The following table gives calculated values for 8 crystals that contain aluminium: the c-axis lattice thermal conductivity at 300 K, mean nearest-neighbour distance and formation energy, obtained with PET-OMAD-S+D3(BJ) in UPET.

| crystal | structure | c-axis lattice thermal conductivity at 300 K (W/(m K)) | mean nearest-neighbour distance (Å) | formation energy (eV/atom) |
|---|---|---|---|---|
| AlN | wurtzite | 306.48 | 1.8805 | -1.55 |
| Al2GaInN4 | I-42m | 53.58 | 1.9336 | -0.93 |
| AlGaIn2N4 | R3m | 40.61 | 1.9627 | -0.50 |
| Al2GaInP4 | I-42m | 20.43 | 2.3604 | -0.38 |
| AlGaIn2P4 | R3m | 20.14 | 2.4006 | -0.27 |
| AlGaIn2As4 | R3m | 9.46 | 2.4914 | -0.19 |
| AlGaIn2Sb4 | R3m | 6.53 | 2.6801 | 0.00 |
| Sc2AlIn2N5 | R3m | 6.34 | 2.1892 | -1.09 |

The mean nearest-neighbour distance mostly runs against the c-axis lattice thermal conductivity at 300 K: crystals with a higher c-axis lattice thermal conductivity at 300 K generally show a smaller mean nearest-neighbour distance. Not every pair follows the tendency. AlGaIn2P4 has the higher c-axis lattice thermal conductivity at 300 K (20.14 W/(m K), compared with 6.34 W/(m K) for Sc2AlIn2N5), yet its mean nearest-neighbour distance is larger (2.4006 Å, compared with 2.1892 Å). The c-axis lattice thermal conductivity at 300 K ranges from 6.34 W/(m K) for Sc2AlIn2N5 to 306.48 W/(m K) for AlN. Among the crystals, 4 contain nitrogen. Their mean c-axis lattice thermal conductivity at 300 K is 101.75 W/(m K), while the other crystals have a mean of 14.14 W/(m K).